**Mean nearest-neighbour distance and surface energy for a set of films with (11-20) faces**

The table below lists the mean nearest-neighbour distance and surface energy of 10 films with (11-20) faces, as calculated with PET-OMat-S in UPET.

```
crystal           crystal structure    film  mean nearest-neighbour distance (Å)  surface energy (J/m²)
ZrHfSe4(11-20)                 R-3m   7.4 Å                                 2.65                  0.223
InAlSb2(11-20)                  R3m   4.5 Å                                 2.70                  0.358
Y2CoAgBi2(11-20)                R3m   4.6 Å                                 2.66                  0.793
Si7C(11-20)                     R3m   9.1 Å                                 2.17                  0.995
GaInSbP(11-20)                  R3m   4.2 Å                                 2.46                  0.393
CsK3Cl4(11-20)                 R-3m   9.2 Å                                 3.12                  0.207
TiWC2(11-20)                   R-3m   7.6 Å                                 2.10                  2.628
GaInBP3(11-20)                 P3m1   5.6 Å                                 2.18                  0.414
NaBiSeS(11-20)                  R3m   6.1 Å                                 2.69                  0.534
Al2AsP(11-20)                   R3m  13.8 Å                                 2.39                  0.765
```

The surface energy and the mean nearest-neighbour distance tend to move in opposite directions: where the surface energy is higher, the mean nearest-neighbour distance is mostly smaller. One exception is Y2CoAgBi2(11-20). Its surface energy of 0.793 J/m² exceeds the 0.414 J/m² of GaInBP3(11-20), while its mean nearest-neighbour distance, at 2.66 Å, is larger than that of GaInBP3(11-20), at 2.18 Å. Of the crystals in the table, CsK3Cl4(11-20) has the largest mean nearest-neighbour distance, at 3.12 Å, and TiWC2(11-20) the smallest, at 2.10 Å.